## Change in volume per atom and distance to the site's neighbours across point defects in crystals that contain molybdenum

We collect here the change in volume per atom and distance to the site's neighbours of 7 point defects in crystals that contain molybdenum. PET-OMat-S calculations in UPET provide every value.

| crystal | crystal structure | defect | change in volume (%) | mean distance to neighbours (Å) |
|---|---|---|---|---|
| TaMoN2 | P-6 | In-doped, cell of 36 atoms | 1.46 | 2.272 |
| ReMoTe2S2 | Imm2 | 25% P | 0.34 | 2.377 |
| NiMoSi | half-Heusler | 25% Co | -0.61 | 2.400 |
| ZrMo2 | cubic Laves | Ni-doped, cell of 24 atoms | -1.33 | 2.661 |
| GaMo3 | Pm-3n | Si-doped, cell of 32 atoms | -0.41 | 2.748 |
| Mo5SiB2 | I4/mcm | 10% Cr | -2.21 | 2.336 |
| AlPtMo6 | Pm-3 | Ge-doped, cell of 32 atoms | -0.02 | 2.780 |

Knowing the distance to the site's neighbours of a crystal here tells little about its change in volume per atom.